## Computed density of states near the Fermi level, density and mean nearest-neighbour distance of selected crystals that contain rhodium

This table contains calculated values of density of states near the Fermi level, density and mean nearest-neighbour distance for 10 crystals that contain rhodium. All calculations were done in VASP using PBEsol.

```
crystal        structure  DOS within 0.2 eV of the Fermi level (states/eV per atom)  density (g/cm³)  mean nearest-neighbour distance (Å)
PtRhRu2           I4/mmm                                                      1.203           15.099                               2.6741
PdRh5              P-3m1                                                      1.411           12.582                               2.6606
PdRh3               Imm2                                                      1.917           12.482                               2.6690
AuRhSn2            P-3m1                                                      0.433           10.987                               2.6984
NiRh2Ge3           P-3m1                                                      0.528            9.843                               2.5709
Al4NiRh2Ir          Pmm2                                                      0.410            9.063                               2.5369
Al4Ni2RhIr          Pmm2                                                      0.401            8.578                               2.4983
AlCuRh              Fmmm                                                      0.608            7.928                               2.4668
RhO2              rutile                                                      0.593            7.299                               1.9386
Al2Rh       antifluorite                                                      0.476            5.288                               2.5197
```

A higher density usually goes together with a larger mean nearest-neighbour distance in this table. PdRh5 has a higher density than AuRhSn2 (12.582 g/cm³ against 10.987 g/cm³), but its mean nearest-neighbour distance is smaller (2.6606 Å against 2.6984 Å). The largest mean nearest-neighbour distance in the table is that of AuRhSn2, 2.6984 Å, and the smallest is that of RhO2, 1.9386 Å.